## Calculated electron–phonon coupling constant, lattice parameter b and electron mean free path at 300 K of crystals of space group Fmmm that contain silicon

This table gives the electron–phonon coupling constant, lattice parameter b and electron mean free path at 300 K of 7 crystals of space group Fmmm that contain silicon. The figures were calculated, using PBEsol within the unnamed code.

```
crystal	electron–phonon coupling λ	b (Å)	electron mean free path at 300 K (nm)
HfMoSi	0.6	8.391	3
ZrMoSi	0.5	8.342	3
TiMoSi	0.5	8.248	3
NbW2Si6	0.2	7.926	13
TaW2Si6	0.2	7.914	13
W2MoSi6	0.1	7.817	41
VW2Si6	0.2	7.799	12
```

Of the crystals listed, HfMoSi has the largest lattice parameter b (8.391 Å) and VW2Si6 the smallest (7.799 Å). There is a tendency, rather than a strict rule, for a larger electron–phonon coupling constant to accompany a larger lattice parameter b. The trend does not hold for VW2Si6 and W2MoSi6. Although the electron–phonon coupling constant of VW2Si6 is larger (0.2 against 0.1), its lattice parameter b of 7.799 Å is smaller than the 7.817 Å of W2MoSi6.